The table lists the volume per atom, longitudinal speed of sound, density and Poisson's ratio of 10 crystals of three elements, calculated with WC in SIESTA 5.4.2.

```
crystal          structure  volume per atom (Å³)  longitudinal speed of sound (km/s)  density (g/cm³)  Poisson's ratio
CaZn3O4               Amm2                  13.4                                 5.7             4.64             0.42
ZnSiAs2              I-42d                  21.6                                 5.5             4.68             0.27
MgSn3Se4             Pm-3m                  25.8                                 4.2             5.60             0.27
BaSrO2               P-6m2                  18.2                                 5.0             5.87             0.29
Ti3NbN4              Pm-3m                   9.8                                 9.6             6.22             0.23
BaZrO3    cubic perovskite                  14.7                                 6.9             6.24             0.24
ZnCd3O4              P-43m                  15.0                                 4.7             6.46             0.43
BaSnO3    cubic perovskite                  14.4                                 6.3             7.03             0.22
CdHg3Se4             P-43m                  29.1                                 3.1             7.34             0.40
VFeSb         half-Heusler                  15.9                                 5.5             7.97             0.37
```

In most cases, a crystal with a larger volume per atom has a lower longitudinal speed of sound. Compare ZnSiAs2 and ZnCd3O4: the volume per atom of ZnSiAs2 is larger (21.6 Å³ against 15.0 Å³), but its longitudinal speed of sound is higher (5.5 km/s against 4.7 km/s). BaZrO3 also deviates. Its volume per atom of 14.7 Å³ is larger than the 13.4 Å³ of CaZn3O4, but its longitudinal speed of sound of 6.9 km/s is higher than the 5.7 km/s of CaZn3O4. Ti3NbN4 has the highest longitudinal speed of sound in the table, 9.6 km/s, and CdHg3Se4 the lowest longitudinal speed of sound, 3.1 km/s.